So what's in the table: 19 films with (100) faces, with density of states near the Fermi level and work function for each, worked out using LDA in VASP 6.6.1. Before any of this, the crystal structures were relaxed using PBEsol.

| crystal | crystal structure | film | DOS within 0.2 eV of the Fermi level (states/eV per atom) | work function (eV) |
|---|---|---|---|---|
| TiWO4(100) | Pmma | 5.9 Å | 0.183 | 4.51 |
| TiNbO4(100) | I-4m2 | 7.8 Å | 0.189 | 4.21 |
| Pt2SiGe(100) | Pmma | 7.3 Å | 0.273 | 5.22 |
| YCuAs2(100) | P4/nmm | 7.7 Å | 0.367 | 4.24 |
| ScIrSi3(100) | I4mm | 8.1 Å | 0.416 | 4.66 |
| SrNiCuAs2(100) | I-4m2 | 8.3 Å | 0.442 | 3.99 |
| GaSb(100) | I-4m2 | 13.6 Å | 0.443 | 4.55 |
| NiPdGe2(100) | Pmn2_1 | 7.0 Å | 0.461 | 4.82 |
| PdPtSiGe(100) | Pmn2_1 | 5.4 Å | 0.489 | 4.92 |
| NbWSi4(100) | C2/m | 12.0 Å | 0.535 | 4.43 |
| Ti2SiGe(100) | C2/m | 4.4 Å | 0.541 | 3.89 |
| NiSi(100) | Pnma | 7.7 Å | 0.581 | 5.06 |
| WSiGe(100) | Ibam | 12.0 Å | 0.667 | 4.65 |
| TiNiSi2(100) | Pmn2_1 | 5.7 Å | 0.724 | 4.67 |
| Nb2C(100) | – | 11 Å, Nb at the surface | 0.742 | 3.61 |
| CaMnSi(100) | P4/nmm | 9.7 Å | 0.799 | 3.56 |
| Ir3Ru2W5(100) | – | 11 Å, Ru at the surface | 0.833 | 5.06 |
| NbSiAs(100) | P4/nmm | 5.2 Å | 0.835 | 4.78 |
| TiNbGe2(100) | Cmmm | 7.2 Å | 0.957 | 4.30 |

The largest work function in the table belongs to Pt2SiGe(100), at 5.22 eV, and the smallest to CaMnSi(100), at 3.56 eV. If you try to line up work function against density of states near the Fermi level here, no pattern really shows up. NiPdGe2(100) and NbSiAs(100) have nearly the same work function, 4.82 eV and 4.78 eV, but their density of states near the Fermi level differs clearly: 0.461 states/eV per atom against 0.835 states/eV per atom.